## Crystals of space group P4/mmm: mean nearest-neighbour distance and density

For this table we took 8 crystals of space group P4/mmm and ran r2SCAN calculations in the unnamed code to get their mean nearest-neighbour distance and density. Mean atomic mass was taken straight from the formula rather than from the calculations.

| crystal | mean nearest-neighbour distance (Å) | mean atomic mass (u) | density (g/cm³) |
|---|---|---|---|
| LiMgPt6 | 2.7303 | 150.2 | 16.9 |
| In4CuPd | 2.7391 | 104.9 | 8.2 |
| AlNi2Ge | 2.4950 | 54.2 | 7.6 |
| Sb | 3.0781 | 121.8 | 6.9 |
| Ga5Sb4N | 2.5322 | 85.0 | 6.3 |
| BaZrSeO2 | 2.4296 | 67.9 | 5.7 |
| LiLaTi2O6 | 2.0772 | 33.8 | 4.8 |
| Ca6SiGeO2 | 2.5442 | 37.3 | 3.0 |

Looking down the density column, LiMgPt6 came out on top with 16.9 g/cm³, while Ca6SiGeO2 was at the other end with 3.0 g/cm³. When we lined up mean atomic mass against density, the crystals with a higher mean atomic mass mostly had a higher density too, though not in every case. Take Ga5Sb4N and AlNi2Ge. Ga5Sb4N had a higher mean atomic mass (85.0 u vs. 54.2 u) but a lower density (6.3 g/cm³ vs. 7.6 g/cm³), which went against the trend. Even with heavier atoms, Ga5Sb4N ended up less dense than AlNi2Ge, since its volume per atom was 22.5 Å³ and that of AlNi2Ge was only 11.9 Å³. We grouped together the 3 crystals that contain oxygen. Their density averaged 4.5 g/cm³, while the other crystals averaged 9.2 g/cm³.